## Outward shift of the neighbours, maximum shift of a host atom and defect formation energy of germanium vacancies

Listed below are the outward shift of the neighbours, maximum shift of a host atom and defect formation energy of 9 germanium vacancies. All values were obtained from SevenNet-l3i5 calculations in SevenNet.

```
crystal   crystal structure                                       defect  mean outward shift of neighbours (Å)  max. shift of a host atom (Å)  defect formation energy (eV)
Si3Ge7                  R3m   Ge vacancy (site 6 of 7), cell of 29 atoms                                -0.347                           0.36                         2.008
Ge3N4                P6_3/m                 Ge vacancy, cell of 27 atoms                                 0.052                           0.12                         8.933
Mg8SiGe3              Pm-3m                 Ge vacancy, cell of 23 atoms                                -0.060                           0.06                         2.020
Ge5C                   C2/m   Ge vacancy (site 4 of 5), cell of 23 atoms                                -0.341                           0.48                         0.743
Si5Ge3                 P3m1   Ge vacancy (site 3 of 3), cell of 31 atoms                                -0.329                           0.37                         2.483
Si2GeO6                  C2                 Ge vacancy, cell of 35 atoms                                -0.013                           0.10                        12.134
Si3Ge3N8                P-6                 Ge vacancy, cell of 27 atoms                                 0.091                           0.10                         8.738
Ge                 P6_3/mmc   Ge vacancy (site 2 of 2), cell of 31 atoms                                -0.368                           0.43                         1.561
SiGe2                  Imm2  Ge vacancy (next to 4 Ge), cell of 29 atoms                                -0.307                           0.38                         1.813
```

Among the listed crystals, the maximum shift of a host atom is largest for the Ge vacancy in Ge5C (0.48 Å) and smallest for the Ge vacancy in Mg8SiGe3 (0.06 Å). For most pairs of crystals in the table, the one with the higher defect formation energy has the smaller maximum shift of a host atom. One deviation concerns the Ge vacancy in Ge3N4 and the Ge vacancy in Mg8SiGe3: with 8.933 eV against 2.020 eV, the Ge vacancy in Ge3N4 has the higher defect formation energy, yet its maximum shift of a host atom, 0.12 Å, is larger than the 0.06 Å of the Ge vacancy in Mg8SiGe3. For the Ge vacancy in Si3Ge7 and the Ge vacancy in Mg8SiGe3, the defect formation energy differs only slightly (2.008 eV against 2.020 eV), whereas the maximum shift of a host atom differs considerably (0.36 Å against 0.06 Å). The defects are treated as neutral. Defect energies are given with respect to exchange of atoms with the pure elements.